Density of states near the Fermi level, maximum atomic spin moment and degree of spin polarisation near the Fermi level of crystals that contain manganese

Below are the density of states near the Fermi level, maximum atomic spin moment and degree of spin polarisation near the Fermi level of 8 crystals that contain manganese. Each value comes from an rSCAN calculation carried out in Quantum ESPRESSO 7.5. The crystal structures had been relaxed beforehand with a different method, PBEsol.

```
crystal    structure  DOS within 0.2 eV of the Fermi level (states/eV per atom)  max. spin moment of an atom (μB)  degree of spin polarisation (%)
MnFe3         P4/mmm                                                       0.93                             2.793                                0
MnCo       CsCl type                                                       0.78                             3.165                               73
MnCo          P4/mmm                                                       0.79                             3.336                               53
Mn3Co3Ni2       P4mm                                                       0.57                             3.428                               53
Mn2FeNi       P4/mmm                                                       0.58                             3.429                               63
Ti3MnS6          R-3                                                       0.34                             3.700                               41
La2MnFeO6        R-3                                                       0.21                             3.790                              100
Mn3Ni2Pt3       P4mm                                                       0.41                             3.876                               13
```

On the whole, the density of states near the Fermi level is lower where the maximum atomic spin moment is larger, although the rule is not strict. One exception is MnCo (P4/mmm), which has a larger maximum atomic spin moment than MnCo (CsCl type) (3.336 μB against 3.165 μB) but a higher density of states near the Fermi level (0.79 states/eV per atom against 0.78 states/eV per atom). The maximum atomic spin moment ranges from 2.793 μB for MnFe3 up to 3.876 μB for Mn3Ni2Pt3.